Below are defect formation energy and density of states near the Fermi level of 7 titanium vacancies, all computed with r2SCAN in VASP.

| crystal | crystal structure | defect | defect formation energy (eV) | DOS within 0.4 eV of the Fermi level (states/eV per atom) |
|---|---|---|---|---|
| ZrHf3Ti2N6 | C2/m | Ti vacancy, cell of 23 atoms | 2.4 | 0.289 |
| TiAl3 | Cmmm | Ti vacancy, cell of 35 atoms | 1.8 | 0.476 |
| Ti3NbSi4 | Pmmm | Ti vacancy (next to 8 Si and 4 Ti), cell of 31 atoms | 1.8 | 0.569 |
| TiH2 | fluorite | Ti vacancy, cell of 47 atoms | 2.2 | 0.406 |
| HfTi3Si8 | C222 | Ti vacancy (site 2 of 2), cell of 35 atoms | 4.1 | 0.371 |
| Hf2Ti2C3N | R-3m | Ti vacancy, cell of 31 atoms | 7.0 | 0.192 |
| Ti2TaNbSi4 | Pmmm | Ti vacancy (next to 8 Si and 4 Ta), cell of 31 atoms | 2.2 | 0.454 |

The highest density of states near the Fermi level belongs to the Ti vacancy in Ti3NbSi4 (0.569 states/eV per atom), the lowest to the Ti vacancy in Hf2Ti2C3N (0.192 states/eV per atom). As defect formation energy rises, density of states near the Fermi level mostly falls. Against this tendency, the defect formation energy of the Ti vacancy in HfTi3Si8 exceeds that of the Ti vacancy in ZrHf3Ti2N6 (4.1 eV against 2.4 eV), while its density of states near the Fermi level is higher: 0.371 states/eV per atom against 0.289 states/eV per atom. Averaged over the 3 crystals that contain hafnium, the density of states near the Fermi level is 0.284 states/eV per atom. Over the remaining crystals it is 0.476 states/eV per atom. All defects are neutral, with energies referring to atoms exchanged with the pure elements.